Comparing crystals of space group F-43m that contain selenium by band gap, density and lattice parameter a

Using PBE in CP2K 2026.2, we calculated the band gap, density and lattice parameter a of 7 crystals of space group F-43m that contain selenium, and the results are collected in the table below. The mean atomic mass in the table is not a calculated result, but follows directly from each formula.

\begin{tabular}{lrrrr}
\hline
crystal & band gap (eV) & density (g/cm³) & a (Å) & mean atomic mass (u) \\
\hline
Y4MgZnSe8 & 0.64 & 4.551 & 11.628 & 76.9 \\
Al4GaHgSe8 & 0.00 & 5.059 & 10.986 & 72.1 \\
Al4FeHgSe8 & 0.00 & 5.182 & 10.849 & 71.2 \\
MnAl4HgSe8 & 0.62 & 5.098 & 10.905 & 71.1 \\
VAl4HgSe8 & 0.00 & 5.082 & 10.902 & 70.8 \\
MgZnAl4Se8 & 1.40 & 4.365 & 10.807 & 59.2 \\
InBSeF4 & 0.00 & 4.542 & 7.431 & 40.1 \\
\hline
\end{tabular}

On the whole, crystals with a larger lattice parameter a also have a higher mean atomic mass, though the rule is not strict. The trend is not without exceptions. The lattice parameter a of MnAl4HgSe8 is larger than that of Al4FeHgSe8, 10.905 Å compared with 10.849 Å, but the mean atomic mass of MnAl4HgSe8 is lower: 71.1 u against 71.2 u. Y4MgZnSe8 has the largest lattice parameter a in the table, 11.628 Å, and InBSeF4 the smallest lattice parameter a, 7.431 Å.